The longitudinal speed of sound and density given here for 18 crystals of space group Cmmm are calculated values, obtained with MACE-MPA-0 in MACE. The mean atomic mass listed in the table is obtained from the formula alone.

```
crystal,mean atomic mass (u),longitudinal speed of sound (km/s),density (g/cm³)
AlW7,164.23,5.23,17.243
Pb6Te4SeS,155.39,2.89,7.750
MnCd2Re5Ge4,125.11,4.27,11.519
AgMo,101.91,4.88,10.224
CeNi4Pb,97.02,4.00,9.924
LaNi2Pd3,95.93,4.46,9.200
MnFeNiPt,91.14,4.67,11.551
Hf3TiSi4,86.96,4.68,7.910
Co2NiPd,70.74,5.91,9.596
ZrHf2VN4,69.40,6.22,10.314
Y4TeSeO4,62.62,4.28,5.589
Ba3Zr2HfO9,61.13,6.38,6.661
NaLiBi2O6,54.39,4.93,6.585
TiTa2NbO8,52.56,6.80,7.417
TaCrO4,49.49,6.82,7.293
NaLiTa2O6,48.78,6.46,6.769
NbRuO4,43.00,6.78,6.120
Ti2NbN3,38.44,8.33,6.372
```

- A general tendency is observed for the longitudinal speed of sound to fall as the mean atomic mass rises.
- The tendency is not followed by AlW7 and Y4TeSeO4. Although the mean atomic mass of AlW7 is higher (164.23 u against 62.62 u), its longitudinal speed of sound is higher than that of Y4TeSeO4 (5.23 km/s against 4.28 km/s).
- Likewise, ZrHf2VN4 is found to have a higher mean atomic mass than NaLiBi2O6, 69.40 u as opposed to 54.39 u, while its longitudinal speed of sound is nevertheless higher, with 6.22 km/s for ZrHf2VN4 and 4.93 km/s for NaLiBi2O6.
- With 8.33 km/s, the longitudinal speed of sound of Ti2NbN3 is the highest in the table. That of Pb6Te4SeS, 2.89 km/s, is the lowest.